## Lattice parameter b, lattice parameter c, effective electron mass and density, computed for crystals of space group P2

This table lists lattice parameter b, lattice parameter c, effective electron mass and density for 8 crystals of space group P2, all calculated with LDA in VASP 6.6.1.

| crystal | b (Å) | c (Å) | electron mass (mₑ) | density (g/cm³) |
|---|---|---|---|---|
| SiSnCO6 | 5.4170 | 4.9631 | 0.65 | 3.740 |
| LaYTa2O8 | 5.4873 | 5.3436 | 1.62 | 7.924 |
| Sc2TaNbO8 | 5.6149 | 5.0515 | 1.92 | 6.028 |
| NbIn2SbO8 | 5.7220 | 5.1416 | 0.38 | 6.707 |
| MgCdW2O8 | 5.7386 | 4.9833 | 2.43 | 7.649 |
| HfSiGeO6 | 6.0694 | 5.5781 | 0.61 | 3.913 |
| ZrSiGeO6 | 6.1009 | 5.6219 | 0.67 | 2.959 |
| HfSiSnO6 | 6.2801 | 5.6649 | 0.76 | 3.962 |

HfSiSnO6 has the largest lattice parameter c here, 5.6649 Å. At the other end is SiSnCO6, with 4.9631 Å. There's a general trend here: the larger the lattice parameter b, the larger the lattice parameter c, more or less. MgCdW2O8 and LaYTa2O8 don't follow the trend. The lattice parameter b of MgCdW2O8 is 5.7386 Å, that of LaYTa2O8 5.4873 Å, yet MgCdW2O8 has the smaller lattice parameter c: 4.9833 Å against 5.3436 Å.